Data brief: density of states near the Fermi level, mean nearest-neighbour distance and layer spacing of sheets that contain germanium

This brief covers 6 sheets that contain germanium. For each, it gives density of states near the Fermi level, mean nearest-neighbour distance and layer spacing. The values come from LDA calculations run in CP2K 2026.2.

```json
[
  {"crystal": "GeSb2Se4", "form": "parallel, Se over a deeper Se", "DOS within 0.2 eV of the Fermi level (states/eV per atom)": 0.10, "mean nearest-neighbour distance (Å)": 2.7506, "layer spacing (Å)": 12.675},
  {"crystal": "GeSb2S4", "form": "turned 180°, S over Sb", "DOS within 0.2 eV of the Fermi level (states/eV per atom)": 0.09, "mean nearest-neighbour distance (Å)": 2.6261, "layer spacing (Å)": 12.301},
  {"crystal": "Tl2GePbTe2", "form": "2 layers", "DOS within 0.2 eV of the Fermi level (states/eV per atom)": 0.09, "mean nearest-neighbour distance (Å)": 2.7646, "layer spacing (Å)": 12.147},
  {"crystal": "ZnSiGe2Te2", "form": "2 layers", "DOS within 0.2 eV of the Fermi level (states/eV per atom)": 0.27, "mean nearest-neighbour distance (Å)": 2.4608, "layer spacing (Å)": 10.872},
  {"crystal": "Al2GeI2", "form": "turned 180°, I over I", "DOS within 0.2 eV of the Fermi level (states/eV per atom)": 0.21, "mean nearest-neighbour distance (Å)": 2.7160, "layer spacing (Å)": 10.513},
  {"crystal": "GePbTeC", "form": "2 layers", "DOS within 0.2 eV of the Fermi level (states/eV per atom)": 0.22, "mean nearest-neighbour distance (Å)": 2.2412, "layer spacing (Å)": 8.932}
]
```

Sorting by density of states near the Fermi level roughly reverses the order by mean nearest-neighbour distance. The crystals with a higher density of states near the Fermi level mostly show a smaller mean nearest-neighbour distance. Compare GeSb2Se4 with GeSb2S4. The density of states near the Fermi level of GeSb2Se4 is higher, at 0.10 states/eV per atom against 0.09 states/eV per atom. The mean nearest-neighbour distance of GeSb2Se4 is larger, at 2.7506 Å against 2.6261 Å. This breaks the trend.